**A table of work function and density of states near the Fermi level for films with (0001) faces**

This table gathers 15 films with (0001) faces and gives the work function and density of states near the Fermi level of each, as PBE predicts them in GPAW 26.7.0. The atomic positions and cell shapes are relaxed beforehand with PBEsol.

| crystal | crystal structure | film | work function (eV) | DOS within 0.2 eV of the Fermi level (states/eV per atom) |
|---|---|---|---|---|
| Pb(0001) | hcp | 11.7 Å | 3.66 | 0.507 |
| Zn(0001) | hcp | 12.0 Å | 4.05 | 0.160 |
| Li2AuP(0001) | P6_3/mmc | 7.7 Å | 1.70 | 0.096 |
| VSi2(0001) | P6_222 | 10.5 Å | 4.10 | 0.894 |
| Co(0001) | P6_3/mmc | 6.0 Å | 5.03 | 1.138 |
| Lu(0001) | hcp | 16.1 Å | 3.53 | 1.998 |
| Cu(0001) | – | 8 Å, Cu at the surface | 4.43 | 0.307 |
| TiAg(0001) | – | 9 Å, Ag at the surface | 3.88 | 1.072 |
| HfCu2P2(0001) | P-3m1 | 12.1 Å | 4.44 | 0.166 |
| W2Mo5(0001) | – | 13 Å, Mo at the surface | 3.96 | 0.791 |
| TiW2(0001) | CdI2 type | 16.5 Å | 4.04 | 1.001 |
| Ru(0001) | hcp | 8.5 Å | 5.00 | 1.222 |
| Rh3Si2(0001) | P-3m1 | 15.1 Å | 4.63 | 0.450 |
| InAuSn(0001) | R-3m | 15.3 Å | 4.04 | 0.408 |
| Y(0001) | – | 11 Å, Y at the surface | 3.27 | 2.459 |

The density of states near the Fermi level ranges from 0.096 states/eV per atom for Li2AuP(0001) up to 2.459 states/eV per atom for Y(0001). We find no obvious pattern linking the work function to the density of states near the Fermi level across the table.